# Young's modulus, transverse speed of sound and volume per atom of crystals of space group Cm that contain tin

This file covers 7 crystals of space group Cm that contain tin. Their Young's modulus, transverse speed of sound and volume per atom are results of calculations with PBE in the unnamed plane-wave code, not measured values.

```
crystal     Young's modulus (GPa)  transverse speed of sound (km/s)  volume per atom (Å³)
Zn2SiSnO6                   95.69                             2.714                 12.40
HfGe2SnO8                  161.60                             3.102                 12.54
ZrHf2SnO8                  121.59                             2.569                 14.40
Si6GeSn2C3                 168.27                             4.136                 17.60
SiGe2Sn                     96.30                             2.891                 25.80
Si2Ge4SnPb                  83.93                             2.530                 26.29
Sn4TeSe2S5                  49.85                             2.044                 26.62
```

Across the table, the transverse speed of sound mostly rises with the Young's modulus, though not in every case. One case that departs from this is ZrHf2SnO8, whose Young's modulus of 121.59 GPa exceeds the 95.69 GPa of Zn2SiSnO6, while its transverse speed of sound of 2.569 km/s is lower than the 2.714 km/s of Zn2SiSnO6. Of the crystals listed, 4 contain germanium. Their mean transverse speed of sound is 3.165 km/s, against 2.442 km/s for the remainder. Values of the transverse speed of sound lie between 2.044 km/s, for Sn4TeSe2S5, and 4.136 km/s, for Si6GeSn2C3.

With PBE, calculated volumes are usually a little larger than measured, and the densities correspondingly a little too low. Whether all of these crystals can be made is beyond what such calculations show, and some of them exist only on paper.